**Electron–phonon coupling constant, electron mean free path at 300 K, c-axis phonon-limited resistivity at 300 K and volume per atom of crystals of space group P-62m**

The table below lists the electron–phonon coupling constant, electron mean free path at 300 K, c-axis phonon-limited resistivity at 300 K and volume per atom of 10 crystals of space group P-62m, all calculated with r2SCAN in the unnamed plane-wave code.

\begin{tabular}{lrrrr}
\hline
crystal & electron–phonon coupling λ & electron mean free path at 300 K (nm) & c-axis phonon-limited resistivity at 300 K (μΩ cm) & volume per atom (Å³) \\
\hline
TiTaSi & 0.37 & 3 & 113 & 15.64 \\
NbMoSi & 0.32 & 5 & 41 & 15.37 \\
Zr3Al3Cu2Pt & 0.26 & 6 & 28 & 16.93 \\
Pd2Si & 0.36 & 9 & 18 & 14.10 \\
Al2Ir & 0.20 & 21 & 17 & 14.43 \\
Ti2Ge & 0.23 & 7 & 16 & 16.25 \\
NbN & 0.13 & 27 & 16 & 11.46 \\
Ta2NbN3 & 0.13 & 31 & 13 & 11.37 \\
AlAg5 & 0.23 & 24 & 4 & 16.85 \\
AlCu5 & 0.20 & 24 & 3 & 11.84 \\
\hline
\end{tabular}

Of all the crystals here, Ta2NbN3 has the smallest volume per atom, 11.37 Å³, and Zr3Al3Cu2Pt the largest, 16.93 Å³. Volume per atom and electron mean free path at 300 K tend to move in opposite directions here. The crystals with a larger volume per atom mostly show a shorter electron mean free path at 300 K.

AlAg5 and NbMoSi go against this. AlAg5 has the larger volume per atom of the two (16.85 Å³ against 15.37 Å³), yet its electron mean free path at 300 K is longer: 24 nm against 5 nm. Zr3Al3Cu2Pt and TiTaSi are another exception: Zr3Al3Cu2Pt has the larger volume per atom (16.93 Å³ against 15.64 Å³), yet its electron mean free path at 300 K is longer (6 nm against 3 nm). For the 3 crystals that contain niobium, the volume per atom averages 12.73 Å³. The others average 15.15 Å³.